The table below lists the volume per atom and shear modulus of 10 crystals of space group C2/m, all of which were calculated with MACE-MPA-0 in MACE.

| crystal | volume per atom (Å³) | shear modulus (GPa) |
|---|---|---|
| CoNiMo6B6 | 10.279 | 176.55 |
| Mg9ZnCd2O12 | 10.353 | 83.18 |
| Zr2Si3GeN8 | 10.687 | 113.59 |
| MnCr2AuO4 | 12.501 | 39.61 |
| MgNb2O6 | 12.992 | 43.18 |
| Sr2HfTiO6 | 13.082 | 76.58 |
| InCo2 | 14.250 | 36.54 |
| Nb3Mo4 | 16.617 | 85.11 |
| Mn3FeTe4 | 22.467 | 20.88 |
| TiSn3Te4S4 | 28.463 | 11.82 |

The shear modulus ranges from 11.82 GPa for TiSn3Te4S4, which has the lowest shear modulus, up to 176.55 GPa for CoNiMo6B6, which has the highest shear modulus. The volume per atom and the shear modulus appear to be inversely linked, since a larger volume per atom generally comes with a lower shear modulus in this set.

One exception can be seen when comparing Nb3Mo4 with MnCr2AuO4. Although Nb3Mo4 has the larger volume per atom (16.617 Å³ against 12.501 Å³), its shear modulus of 85.11 GPa is higher than that of MnCr2AuO4, which is 39.61 GPa. A useful comparison is between CoNiMo6B6 and Mg9ZnCd2O12: their volume per atom is very similar at 10.279 Å³ and 10.353 Å³, while their shear modulus is clearly different at 176.55 GPa and 83.18 GPa.